Calculated maximum gap near the Fermi level and distance to the site's neighbours of point defects in crystals that contain aluminium

The table below lists the maximum gap near the Fermi level and distance to the site's neighbours of 10 point defects in crystals that contain aluminium, calculated with r2SCAN+rVV10 in the unnamed plane-wave code.

\begin{tabular}{lrrrr}
\hline
crystal & crystal structure & defect & max. gap near the Fermi level (eV) & mean distance to neighbours (Å) \\
\hline
AlGaIn2N4 & Cm & 16.7\% Si & 1.09 & 1.7853 \\
InAlN2 & P3m1 & Ge-doped, +1.5\% biaxial strain in the (0001) plane, cell of 36 atoms & 1.47 & 1.8958 \\
LaAlO3 & R-3c & Pd-doped, cell of 40 atoms & 1.82 & 2.0440 \\
ScAlN2 & P-3m1 & Hf-doped, cell of 48 atoms & 0.53 & 2.1756 \\
MgAl2O4 & Cmcm & 4.17\% S & 5.38 & 2.1824 \\
Sr2NbAlO6 & Fm-3m & S-doped, cell of 40 atoms & 2.92 & 2.2317 \\
AlBAs2 & P-4m2 & 12.5\% Si & 0.89 & 2.3991 \\
GaAlAs2 & Cm & Zn-doped, cell of 36 atoms & 1.61 & 2.4344 \\
Al2Ga2As3P & R3m & Ge-doped, cell of 32 atoms & 0.94 & 2.4520 \\
Al2GaAsP2 & I-4m2 & 25\% Pb & 0.60 & 2.7115 \\
\hline
\end{tabular}

In this table, distance to the site's neighbours and maximum gap near the Fermi level show no clear relation. Start with the extremes: the maximum gap near the Fermi level is largest for MgAl2O4 with 4.17% S, at 5.38 eV, and smallest for Hf-doped ScAlN2, at 0.53 eV.